Using Quantum ESPRESSO 7.5 with PBEsol, we computed the outward shift of the neighbours, maximum gap near the Fermi level, maximum shift of a host atom and defect formation energy for a set of 8 calcium vacancies, listed in the table that follows.

| crystal | crystal structure | defect | mean outward shift of neighbours (Å) | max. gap near the Fermi level (eV) | max. shift of a host atom (Å) | defect formation energy (eV) |
|---|---|---|---|---|---|---|
| CaF2 | fluorite | Ca vacancy, cell of 23 atoms | 0.2 | 7.4 | 0.15 | 2.09 |
| CaSO4 | P6_222 | Ca vacancy, cell of 35 atoms | 0.1 | 5.8 | 0.15 | 11.25 |
| Ca6SeSO4 | P-3m1 | Ca vacancy (next to 3 O and 3 S), cell of 35 atoms | 0.1 | 1.4 | 0.25 | 5.44 |
| Ca2BrN | R-3m | Ca vacancy, +2.25% biaxial strain in the (0001) plane, cell of 27 atoms | 0.3 | 2.3 | 0.25 | 5.18 |
| CaTiSiO5 | C2/c | Ca vacancy, cell of 31 atoms | 0.1 | 2.8 | 0.29 | 10.10 |
| CaMgO4 | P2_1/c | Ca vacancy, cell of 23 atoms | 0.3 | 2.6 | 0.43 | 7.86 |
| Ca4SbPO | I4mm | Ca vacancy (6-fold site), cell of 34 atoms | 0.5 | 1.3 | 0.53 | 4.11 |
| CaLiN | Pnma | Ca vacancy, cell of 23 atoms | -0.4 | 1.4 | 2.13 | 4.40 |

The maximum shift of a host atom and the maximum gap near the Fermi level pull in opposite directions. A larger maximum shift of a host atom usually means a smaller maximum gap near the Fermi level. Not every crystal fits, though. The Ca vacancy in CaMgO4 has a maximum shift of a host atom of 0.43 Å against 0.25 Å for the Ca vacancy in Ca6SeSO4, but its maximum gap near the Fermi level, at 2.6 eV, is larger than the 1.4 eV of the Ca vacancy in Ca6SeSO4. The energies below are for neutral defects, taking the pure elements as the source and sink of atoms.